Table of calculated distance to the site's neighbours, substitution energy and maximum gap near the Fermi level: phosphorus-doped crystals

For 11 phosphorus-doped crystals, the distance to the site's neighbours, substitution energy and maximum gap near the Fermi level were calculated with r2SCAN, using the unnamed code. The results are given in the table below.

| crystal | crystal structure | defect | mean distance to neighbours (Å) | substitution energy (eV) | max. gap near the Fermi level (eV) |
|---|---|---|---|---|---|
| LuAsO4 | I4_1/amd | P-doped, cell of 48 atoms | 1.5472 | −4.0 | 4.8 |
| BeTe | zinc blende | P-doped, cell of 54 atoms | 2.1599 | 1.1 | 2.3 |
| BeCd3S4 | P-43m | P-doped, cell of 32 atoms | 2.1657 | 2.7 | 1.8 |
| Zn3Hg2S5 | R3m | P-doped, cell of 30 atoms | 2.3217 | 2.4 | 0.8 |
| Si3Ge | P-4m2 | P-doped, cell of 32 atoms | 2.3436 | 0.4 | 0.6 |
| NaCrS2 | R-3m | P-doped, cell of 28 atoms | 2.3577 | 2.5 | 0.9 |
| AlAs | wurtzite | P-doped, cell of 48 atoms | 2.3944 | −0.2 | 2.1 |
| TiO2 | Pnma | P-doped, cell of 24 atoms | 2.3952 | 6.9 | 0.4 |
| WTeSe | – | P-doped, sheet, cell of 36 atoms | 2.3984 | 1.3 | 0.8 |
| BiSbTeSe2 | – | P-doped, sheet, cell of 35 atoms | 3.0839 | 1.2 | 1.0 |
| Ba3In2SeO5 | P4/mmm | P-doped, cell of 44 atoms | 3.8775 | 3.2 | 0.2 |

In most cases, a larger maximum gap near the Fermi level goes together with a lower substitution energy. Compare P-doped BeCd3S4 and P-doped Si3Ge: the maximum gap near the Fermi level is larger for P-doped BeCd3S4 (1.8 eV as opposed to 0.6 eV), yet the substitution energy of P-doped BeCd3S4 is higher, at 2.7 eV against 0.4 eV. The maximum gap near the Fermi level ranges from 0.2 eV for P-doped Ba3In2SeO5 to 4.8 eV for P-doped LuAsO4. The energies listed assume neutral defects and atoms exchanged with the pure elements.